Using VASP 6.6.1 with HSE06, I calculated the maximum atomic spin moments of 18 crystals that contain nickel, as listed below. The crystal structures had been relaxed with PBEsol before these calculations. Unlike the other columns, the mean atomic mass came from the formula alone.

| crystal | max. spin moment of an atom (μB) | mean atomic mass (u) |
|---|---|---|
| NiCl3 (R-3c) | 1.220 | 41.3 |
| CdNi3O4 (Pm-3m) | 1.756 | 44.1 |
| FeNiO2 (P4/mmm) | 3.665 | 36.6 |
| CoNiSb2O6 (P4mm) | 1.301 | 45.7 |
| NiF3 (R-3) | 1.532 | 28.9 |
| CoNiSi (half-Heusler) | 2.096 | 48.6 |
| MnNiF6 (R-3) | 2.970 | 28.5 |
| ZnNi2O4 (I4_1/a) | 0.922 | 35.3 |
| CoNiBi2O6 (P4mm) | 1.157 | 63.2 |
| Ca2NiWO6 (Fm-3m) | 1.711 | 41.9 |
| FeNiPd2 (P2/m) | 3.449 | 81.8 |
| NiO (R-3m) | 1.643 | 37.3 |
| MnNiF4 (Cmmm) | 4.619 | 31.6 |
| Fe2CoNi4Pd (P4/mmm) | 3.370 | 64.0 |
| RbNiCl3 (P6_3/mmc) | 1.625 | 50.1 |
| NiO (zinc blende) | 1.650 | 37.3 |
| Nb2NiO6 (P4_2/mnm) | 1.713 | 37.8 |
| NiF2 (rutile) | 1.780 | 32.2 |

In this table the maximum atomic spin moment and the mean atomic mass showed no clear relation. The maximum atomic spin moment ranged from 0.922 μB for ZnNi2O4 up to 4.619 μB for MnNiF4. The 3 crystals that contain iron had a mean maximum atomic spin moment of 3.495 μB, against 1.846 μB for the rest.